### Calculated longitudinal speed of sound and Drude plasma energy of elemental crystals

This table holds calculated longitudinal speed of sound and Drude plasma energy for 12 elemental crystals. The method is AM05, and the program is VASP.

<table>
<tr><th>crystal</th><th>structure</th><th>longitudinal speed of sound (km/s)</th><th>Drude plasma energy (eV)</th></tr>
<tr><td>Ru</td><td>hcp</td><td>7.2</td><td>8.93</td></tr>
<tr><td>Al</td><td>fcc</td><td>7.0</td><td>12.38</td></tr>
<tr><td>Ti</td><td>P6/mmm</td><td>6.5</td><td>3.26</td></tr>
<tr><td>Rh</td><td>fcc</td><td>6.5</td><td>10.27</td></tr>
<tr><td>Ni</td><td>fcc</td><td>6.3</td><td>7.32</td></tr>
<tr><td>Ti</td><td>fcc</td><td>5.9</td><td>6.01</td></tr>
<tr><td>Pd</td><td>fcc</td><td>4.7</td><td>7.50</td></tr>
<tr><td>Ca</td><td>fcc</td><td>4.2</td><td>4.21</td></tr>
<tr><td>Pt</td><td>fcc</td><td>4.2</td><td>8.95</td></tr>
<tr><td>Ag</td><td>fcc</td><td>3.9</td><td>9.22</td></tr>
<tr><td>Au</td><td>fcc</td><td>3.3</td><td>8.96</td></tr>
<tr><td>Sr</td><td>hcp</td><td>2.8</td><td>2.44</td></tr>
</table>

Drude plasma energy and longitudinal speed of sound are not clearly related in these data. For Ru and Au, Drude plasma energy is nearly equal (8.93 eV against 8.96 eV), while longitudinal speed of sound differs clearly (7.2 km/s against 3.3 km/s).